### Calculated maximum atomic spin moment and maximum gap near the Fermi level of point defects in crystals that contain zirconium

The table lists the maximum atomic spin moment and maximum gap near the Fermi level of 6 point defects in crystals that contain zirconium. The values were calculated with AM05 in VASP 6.6.1. All structures were first relaxed with PBE. The values were then calculated on these structures.

| crystal | crystal structure | defect | max. spin moment of an atom (μB) | max. gap near the Fermi level (eV) |
|---|---|---|---|---|
| Zr3GeO8 | I-42m | Zr vacancy (8-fold site), cell of 23 atoms | 0.481 | 3.85 |
| Zr3HfO8 | Amm2 | Ta-doped, cell of 24 atoms | 0.589 | 3.85 |
| ZrO2 | Ccce | 12.5% N, −3.6% biaxial strain in the (110) plane | 0.433 | 2.36 |
| Zr2HfTiSi4O16 | C2 | Si vacancy (site 1 of 3), cell of 23 atoms | 0.577 | 2.28 |
| ZrSi5N8 | I-4 | N interstitial, cell of 29 atoms | 0.268 | 1.67 |
| ZrCd2O4 | spinel | N-doped, cell of 28 atoms | 0.416 | 1.39 |

Most crystals with a larger maximum gap near the Fermi level also show a larger maximum atomic spin moment. The Zr vacancy in Zr3GeO8 goes against this tendency when set beside the Si vacancy in Zr2HfTiSi4O16. Its maximum gap near the Fermi level is larger (3.85 eV against 2.28 eV). Its maximum atomic spin moment is smaller (0.481 μB against 0.577 μB).